# Table of density, volume per atom and minimum optical phonon frequency for crystals that contain nitrogen

The table lists the density, volume per atom and minimum optical phonon frequency of 9 crystals that contain nitrogen, calculated with GFN1-xTB in tblite.

| crystal | structure | density (g/cm³) | volume per atom (Å³) | min. optical phonon at Γ (cm⁻¹) |
|---|---|---|---|---|
| In5AsP3N | Cm | 5.1 | 24.6 | 28.6 |
| In4As2PN | P-42m | 5.6 | 24.4 | 19.8 |
| Al5P4N | R3m | 2.3 | 19.8 | 63.5 |
| Ga2InSbN4 | P-42m | 6.4 | 14.1 | 70.5 |
| GaB5PN5 | Cm | 2.5 | 12.4 | -32.1 |
| Si2PbN4 | Cc | 6.1 | 12.4 | 79.6 |
| Ti2N | I4_1/amd | 5.0 | 12.2 | 197.7 |
| Ti4CN3 | C2/m | 5.4 | 9.4 | 144.7 |
| V2CN | P4/mmm | 6.2 | 8.5 | 158.4 |

In general, the minimum optical phonon frequency is lower where the volume per atom is larger. The tendency fails for Al5P4N and GaB5PN5. Although Al5P4N has the larger volume per atom, 19.8 Å³ against 12.4 Å³, its minimum optical phonon frequency of 63.5 cm⁻¹ is higher than the -32.1 cm⁻¹ of GaB5PN5. A mean minimum optical phonon frequency of 19.9 cm⁻¹ is found for the 4 crystals that contain phosphorus, against 130.2 cm⁻¹ for the remaining ones.

In the table of phonon frequencies, imaginary modes are listed as negative values. A structure with such a mode is not stable in the form given.